Results for films that contain nickel: work function and surface energy

The work function and surface energy of 11 films that contain nickel were obtained from PBE calculations performed with GPAW and are collected in the table.

| crystal | crystal structure | film | work function (eV) | surface energy (J/m²) |
|---|---|---|---|---|
| MnNiTe2(10-10) | P-3m1 | 7.0 Å | 4.600 | 0.35 |
| KNiS2(001) | C2/c | 5.1 Å | 4.750 | 0.36 |
| NiPtSiGe(100) | P2_1 | 9.7 Å | 4.662 | 0.62 |
| NiPdSi2(100) | P2_1 | 4.5 Å | 4.726 | 0.76 |
| Ga2Ni3Sb2(110) | C2/m | 10.9 Å | 4.432 | 0.99 |
| CoNiAs2(001) | Pnnm | 7.2 Å | 4.965 | 1.01 |
| NiCu2Ag(10-10) | P-3m1 | 4.6 Å | 4.779 | 1.12 |
| NiCu6(100) | C2/m | 4.2 Å | 4.679 | 1.47 |
| NiCu4(001) | C2/m | 16.3 Å | 4.409 | 1.51 |
| MnGaNi2(100) | I4/mmm | 3.8 Å | 4.269 | 1.73 |
| NiSi(100) | Pnma | 7.7 Å | 4.805 | 2.08 |

Of all entries, CoNiAs2(001) has the largest work function and MnGaNi2(100) the smallest, with 4.965 eV and 4.269 eV respectively. Within this table, the work function shows no recognisable trend with the surface energy.